The table lists effective hole mass, effective electron mass and minimum direct gap for 8 crystals that contain tin, calculated with LAK in VASP. Before these runs, all structures were relaxed using PBE+D3(BJ).

```
crystal     structure  hole mass (mₑ)  electron mass (mₑ)  minimum direct gap (eV)
ZrSn3Se8        P-3m1             0.3               0.457                      0.5
PtSnSe2S2          Pm             0.4               0.701                      1.0
ZnSnO2           I4mm             0.5               0.244                      1.7
Sn3Se5S            R3             0.6               0.312                      1.3
Hf3SnSe5S3       P3m1             0.8               0.551                      1.5
MgSn3O4          Amm2             0.8               0.316                      2.6
PtSnSe2S2       P-3m1             0.8               0.358                      1.4
ZrSnN2Cl2        C2/m             1.7               0.670                      2.2
```

MgSn3O4 has the largest minimum direct gap (2.6 eV), ZrSn3Se8 the smallest (0.5 eV). Crystals with a larger minimum direct gap mostly have a larger effective hole mass.

The comparison between ZnSnO2 and PtSnSe2S2 (P-3m1) breaks the pattern. The minimum direct gap is 1.7 eV for ZnSnO2 and 1.4 eV for PtSnSe2S2 (P-3m1), but the effective hole mass of ZnSnO2, 0.5 mₑ, is smaller than the 0.8 mₑ found for PtSnSe2S2 (P-3m1). Averaged over the 5 crystals that contain selenium, the minimum direct gap is 1.1 eV, against 2.2 eV for the remaining ones.